**Crystals of space group Pm: electronic permittivity and mean nearest-neighbour distance**

For 6 crystals of space group Pm, the table gives electronic permittivity and mean nearest-neighbour distance as calculated with PBEsol in VASP 6.6.1.

| crystal | electronic relative permittivity | mean nearest-neighbour distance (Å) |
|---|---|---|
| KNaH2O2 | 2.405 | 1.4608 |
| K2IClO6 | 2.714 | 1.8809 |
| AlGa3O6 | 4.071 | 1.9152 |
| LaBr2Cl | 4.418 | 2.9933 |
| YAl2GaN4 | 5.811 | 1.9308 |
| Al2In2SeS3 | 9.490 | 2.4387 |

Crystals with a larger mean nearest-neighbour distance mostly have a higher electronic permittivity as well. LaBr2Cl and YAl2GaN4 run against this: LaBr2Cl has the larger mean nearest-neighbour distance (2.9933 Å against 1.9308 Å), yet its electronic permittivity is lower (4.418 against 5.811). At 2.9933 Å, the mean nearest-neighbour distance of LaBr2Cl is the largest in the table. At 1.4608 Å, that of KNaH2O2 is the smallest.